For 7 crystals of space group P6_3/m that contain oxygen, band gap and volume per atom were calculated with r2SCAN using VASP. The results are given below. Mean atomic mass is listed for reference. It is determined by the formula and not by the calculations.

```
crystal     band gap (eV)  mean atomic mass (u)  volume per atom (Å³)
CaMg2S3O12            6.6                  20.9                  12.2
Ge3Bi2O9              3.6                  55.7                  15.0
Fe2Se3O9              1.3                  35.2                  14.2
SiSb2O7               2.6                  38.4                  14.5
SiAs2O7               4.1                  29.0                  12.9
SiP2O7                7.0                  20.2                  11.6
Mg2PbS3O12            4.8                  30.2                  12.8
```

Band gap ranges from 1.3 eV for Fe2Se3O9 to 7.0 eV for SiP2O7. Band gap and volume per atom tend to move in opposite directions in this table.

Ge3Bi2O9 and Fe2Se3O9 deviate from this tendency. Ge3Bi2O9 has the larger band gap of the two (3.6 eV against 1.3 eV), yet its volume per atom is larger than that of Fe2Se3O9 (15.0 Å³ against 14.2 Å³). In the series SiP2O7 7.0 eV, SiAs2O7 4.1 eV, SiSb2O7 2.6 eV, one element is replaced by the next one down its group at each step, and the band gap falls at every step.